The maximum gap near the Fermi level and change in volume per atom below were calculated for 16 antimony-doped crystals that contain oxygen with PBEsol, using Quantum ESPRESSO.

| crystal | crystal structure | defect | max. gap near the Fermi level (eV) | change in volume (%) |
|---|---|---|---|---|
| Zn2SiO4 | I-42d | Sb-doped, cell of 28 atoms | 1.56 | 5.1 |
| Mg2GeSnO6 | R3 | Sb-doped, cell of 40 atoms | 1.82 | 4.7 |
| SiGeO4 | Cmmm | Sb-doped, +1% biaxial strain in the (001) plane, cell of 24 atoms | 1.71 | 4.7 |
| Mg2ZnO3 | P-3m1 | Sb-doped, +1.2% biaxial strain in the (0001) plane, cell of 24 atoms | 1.40 | 4.5 |
| ScTaSi2O8 | I-4m2 | Sb-doped, cell of 36 atoms | 2.61 | 4.1 |
| SiO2 | Fddd | Sb-doped, cell of 36 atoms | 3.61 | 2.6 |
| SiGeSn2O8 | Cmmm | Sb-doped, cell of 48 atoms | 0.99 | 2.5 |
| In2Ge2O7 | C2/m | Sb-doped, cell of 33 atoms | 1.62 | 2.5 |
| TiMnO3 | R-3 | Sb-doped, cell of 40 atoms | 0.47 | 2.3 |
| In2CdO4 | spinel | Sb-doped, cell of 28 atoms | 0.67 | 2.0 |
| GeSn3O8 | P2 | Sb-doped, cell of 24 atoms | 0.80 | 1.9 |
| La2SeO2 | P-3m1 | Sb-doped, cell of 30 atoms | 1.27 | 1.8 |
| SrTiO3 | cubic perovskite | Sb-doped, cell of 35 atoms | 2.32 | 1.7 |
| ZrTiPb2O6 | P4mm | Sb-doped, cell of 30 atoms | 1.87 | 0.5 |
| BaTiO3 | R3m | Sb-doped, cell of 35 atoms | 2.25 | 0.2 |
| PbTiO3 | P4mm | Sb-doped, +2% biaxial strain in the (001) plane, cell of 40 atoms | 2.04 | −0.3 |

Here change in volume per atom says little about maximum gap near the Fermi level. For the 5 crystals that contain titanium, the mean change in volume per atom comes to 0.9 %. The remaining crystals give 3.3 %.